The density of states near the Fermi level, outward shift of the neighbours and maximum shift of a host atom of 19 point defects in crystals that contain ruthenium were calculated with PBEsol, using the unnamed plane-wave code, and are collected in the table.

| crystal | crystal structure | defect | DOS within 0.4 eV of the Fermi level (states/eV per atom) | mean outward shift of neighbours (Å) | max. shift of a host atom (Å) |
|---|---|---|---|---|---|
| Ru2WN3 | P3m1 | W vacancy (site 2 of 2), cell of 47 atoms | 0.579 | -0.087 | 0.13 |
| Ga4Ru3 | C2/m | Ga vacancy (7-fold site), cell of 34 atoms | 0.732 | -0.051 | 0.21 |
| ZrRuAs | P-62m | Ru-on-Zr antisite, cell of 27 atoms | 0.567 | -0.037 | 0.22 |
| Ta4Ru3W | I4/mmm | Ru vacancy (14-fold site), cell of 31 atoms | 0.756 | -0.035 | 0.07 |
| Co7RuSi8 | R3 | Co vacancy (site 2 of 3), cell of 31 atoms | 0.474 | -0.035 | 0.09 |
| Al6CoRh2Ru3 | Cmmm | Al vacancy (14-fold site), cell of 35 atoms | 0.629 | -0.026 | 0.09 |
| RuMo2N3 | Cmc2_1 | Mo vacancy (site 2 of 2), cell of 35 atoms | 0.537 | -0.018 | 0.25 |
| Ru6WMo | P-6m2 | Ru vacancy (site 1 of 2), cell of 23 atoms | 0.992 | -0.012 | 0.04 |
| Ru | hcp | Ru vacancy, cell of 35 atoms | 0.831 | -0.003 | 0.02 |
| Al4Co2CuRu | I4/mmm | Cu-on-Ru antisite, cell of 32 atoms | 0.414 | 0.007 | 0.02 |
| Al3Rh2Ru | P4/mmm | Ru-on-Al antisite (14-fold site), cell of 24 atoms | 0.438 | 0.010 | 0.07 |
| Al3NiRu | I4mm | Al-on-Ni antisite, cell of 25 atoms | 0.223 | 0.033 | 0.14 |
| RuO2 | Pa-3 | O vacancy, cell of 23 atoms | 0.591 | 0.038 | 0.07 |
| RuSi | CsCl type | Si vacancy, cell of 31 atoms | 0.277 | 0.052 | 0.08 |
| ZrRu | CsCl type | Zr-on-Ru antisite, cell of 32 atoms | 0.496 | 0.052 | 0.05 |
| TiVRuC | P-3m1 | C vacancy (next to 6 V), cell of 31 atoms | 0.763 | 0.057 | 0.07 |
| Al2NiRu | Heusler | Al-on-Ru antisite, cell of 32 atoms | 0.404 | 0.070 | 0.07 |
| NiPd2RuGe2 | P-4m2 | Ru-on-Ni antisite, cell of 24 atoms | 0.773 | 0.078 | 0.14 |
| Ni2RuSi6 | Immm | Si-on-Ni antisite, cell of 36 atoms | 0.227 | 0.128 | 0.17 |

Sorting the crystals by maximum shift of a host atom does not produce any clear ordering in density of states near the Fermi level.